Here we collect calculated Debye temperature and elastic constant C11 for 12 crystals that contain platinum. The calculations used PBE and were run in SIESTA.

```
crystal                elastic Debye temperature (K)  C11 (GPa)
AlPt3 (Cu3Au type)                             308.7      307.8
LiMgPtSn (F-43m)                               290.3      114.9
HfPt (CsCl type)                               180.3      210.2
PtP2 (Pa-3)                                    482.2      403.6
NaPt2 (cubic Laves)                            292.6      193.4
Ni3Pt (Cu3Au type)                             377.4      260.0
Cs2PtCl6 (Fm-3m)                               155.6       26.4
LiMg2Pt (Heusler)                              313.2       97.4
PtSb2 (Pa-3)                                   271.2      209.8
Cs2PtI6 (Fm-3m)                                104.7       19.4
TiPtSi (half-Heusler)                          362.0      231.4
HfPtGe (half-Heusler)                          267.4      208.4
```

Looking at the elastic constant C11 column, the largest value is 403.6 GPa for PtP2 and the smallest is 19.4 GPa for Cs2PtI6. The elastic constant C11 and the Debye temperature tend to go together in this table: a higher elastic constant C11 usually comes with a higher Debye temperature. The trend does not hold for HfPt and LiMg2Pt. The elastic constant C11 is 210.2 GPa for HfPt and 97.4 GPa for LiMg2Pt, while the Debye temperature is 180.3 K and 313.2 K respectively, so the Debye temperature of HfPt is lower.